Table of density and effective electron mass for crystals of space group Pmm2

The table lists density and effective electron mass for 11 crystals of space group Pmm2. All values were calculated at the PBE level with Quantum ESPRESSO.

```
crystal	density (g/cm³)	electron mass (mₑ)
ZnBe2CdTeSe3	5.1	0.15
MgZnSeS	3.6	0.18
CaSn2PbO6	6.9	0.24
ScTaPb2O6	8.7	0.34
Ba2TiSnO6	6.4	0.35
Al3BAs2P2	3.2	0.36
ZrTiGe2O6	4.6	0.45
TaNbN2	11.5	0.48
BaSrHf2O6	7.7	0.49
Ca2MgCdF8	3.9	0.63
KLaZr2O6	5.2	0.78
```

The largest effective electron mass in the table belongs to KLaZr2O6, at 0.78 mₑ. The smallest belongs to ZnBe2CdTeSe3, at 0.15 mₑ. Knowing the density tells little about the effective electron mass here.